Density and volume per atom for a set of crystals of space group P3m1

Values of density and volume per atom for 11 crystals of space group P3m1 are given below. They were calculated with UPET at the PET-MAD-S 1.6 level. The atomic mass column is taken from the formula. It was not calculated.

\begin{tabular}{lrrr}
\hline
crystal & density (g/cm³) & mean atomic mass (u) & volume per atom (Å³) \\
\hline
ZnCd2Te3 & 5.7 & 112 & 32.9 \\
AlIn2Sb3 & 5.2 & 104 & 33.1 \\
GaIn2SbN2 & 6.5 & 75 & 19.0 \\
HfMo5CN5 & 9.8 & 62 & 10.4 \\
Al2Ga5Ge & 4.5 & 59 & 21.8 \\
Si6Ge9Sn & 4.4 & 59 & 22.4 \\
CoPtRuSi6 & 6.7 & 58 & 14.4 \\
HfNbSi2C4 & 6.1 & 47 & 12.7 \\
ScAl2Ga3N6 & 4.7 & 33 & 11.5 \\
Ga2B3SbN6 & 5.6 & 31 & 9.3 \\
TiAlCN & 3.8 & 25 & 11.1 \\
\hline
\end{tabular}

The volume per atom ranges from 9.3 Å³ for Ga2B3SbN6 to 33.1 Å³ for AlIn2Sb3. Crystals with a larger volume per atom mostly have a higher mean atomic mass as well. Compare CoPtRuSi6 with HfMo5CN5. The volume per atom is 14.4 Å³ for CoPtRuSi6 and 10.4 Å³ for HfMo5CN5. The mean atomic mass is 58 u for CoPtRuSi6 and 62 u for HfMo5CN5, so CoPtRuSi6 has the lower mean atomic mass despite its larger volume per atom. Another case is Si6Ge9Sn compared with GaIn2SbN2. Si6Ge9Sn has the larger volume per atom of the two, 22.4 Å³, while GaIn2SbN2 has 19.0 Å³. However, the mean atomic mass of Si6Ge9Sn is 59 u, which is lower than the value for GaIn2SbN2, 75 u. The mean volume per atom is 12.3 Å³ for crystals that contain nitrogen, of which there are 5. For the rest it is 22.9 Å³.